Using PBEsol as implemented in VASP, the minimum optical phonon frequency and volume per atom of 16 crystals of space group P-4m2 that contain nitrogen were calculated. The results are shown below.

```
crystal   min. optical phonon at Γ (cm⁻¹)  volume per atom (Å³)
InAlN2                                202                12.766
AlB2N3                                189                 7.250
GaAl3N4                               182                10.699
Ga3AlN4                               148                11.138
AlInB2N4                              132                 8.966
FeCoN2                                126                 9.201
ScAl5N6                               123                11.065
ScGa5N6                                87                11.827
In2PN                                  85                20.020
Pt2IN                                  74                18.287
ScIn5N6                                66                15.289
CsTiCuN2                               56                17.319
AlInSbN                                24                20.254
LiAgSnN2                               14                13.764
LiCuPbN2                              −35                12.800
LiAuPbN2                              −92                14.815
```

The minimum optical phonon frequency and the volume per atom tend to move in opposite directions: a higher minimum optical phonon frequency usually comes with a smaller volume per atom. Not every pair follows the pattern. For In2PN and LiCuPbN2, the minimum optical phonon frequencies are 85 cm⁻¹ and −35 cm⁻¹, so In2PN has the higher minimum optical phonon frequency, yet the volumes per atom are 20.020 Å³ and 12.800 Å³, and the volume per atom of In2PN is the larger one. A further case of this kind is InAlN2 compared with FeCoN2. Although InAlN2 has the higher minimum optical phonon frequency of the two, at 202 cm⁻¹ against 126 cm⁻¹, its volume per atom is larger, at 12.766 Å³ against 9.201 Å³. Among these crystals, InAlN2 has the highest minimum optical phonon frequency, at 202 cm⁻¹, and LiAuPbN2 the lowest, at −92 cm⁻¹. For the 3 crystals in the table that contain lithium, the mean minimum optical phonon frequency comes to −38 cm⁻¹. The remaining crystals have a mean of 115 cm⁻¹.

Following the usual convention, an imaginary phonon frequency is reported here with a negative sign. A structure with such a frequency is not stable in the form used for the calculation. Some of the crystals here exist only on paper, and calculations of this kind cannot show whether all of them can be made.